Crystals that contain cadmium: band gap and volume per atom

The table collects r2SCAN results from GPAW for the band gap and volume per atom of 15 crystals that contain cadmium.

<table>
<tr><th>crystal</th><th>band gap (eV)</th><th>volume per atom (Å³)</th></tr>
<tr><td>CdCo2Ge (Heusler)</td><td>0.00</td><td>13.255</td></tr>
<tr><td>BeCdSnPbAs4 (I-4)</td><td>0.00</td><td>25.662</td></tr>
<tr><td>LiCd (CsCl type)</td><td>0.00</td><td>17.799</td></tr>
<tr><td>Cd7Pb (P4/mmm)</td><td>0.00</td><td>22.869</td></tr>
<tr><td>Mg7CdSi4 (P-43m)</td><td>0.00</td><td>21.220</td></tr>
<tr><td>Mg2ZnCdTeSO2 (Pm)</td><td>0.21</td><td>18.861</td></tr>
<tr><td>CsCdI2Br (P4/mmm)</td><td>0.43</td><td>39.785</td></tr>
<tr><td>MgCd2TeO6 (Fm-3m)</td><td>0.68</td><td>11.593</td></tr>
<tr><td>Y2CdP2Br2 (R3m)</td><td>0.77</td><td>29.362</td></tr>
<tr><td>MgIn4CdSe8 (F-43m)</td><td>1.08</td><td>26.299</td></tr>
<tr><td>Mg2ZnCdO4 (Pm)</td><td>1.63</td><td>12.872</td></tr>
<tr><td>MgCdSeS (Pmm2)</td><td>2.16</td><td>25.654</td></tr>
<tr><td>NaCdCl3 (cubic perovskite)</td><td>2.57</td><td>27.470</td></tr>
<tr><td>Mg2ZnCdS4 (Cm)</td><td>2.64</td><td>22.429</td></tr>
<tr><td>CsCdAs3O6 (R3)</td><td>3.04</td><td>20.099</td></tr>
</table>

Of all crystals listed, CsCdI2Br shows the largest volume per atom, at 39.785 Å³, while MgCd2TeO6 shows the smallest, at 11.593 Å³. No consistent trend links the band gap to the volume per atom among the crystals listed. Calculations of this kind do not show whether all of these crystals can be made, and some of them exist only on paper.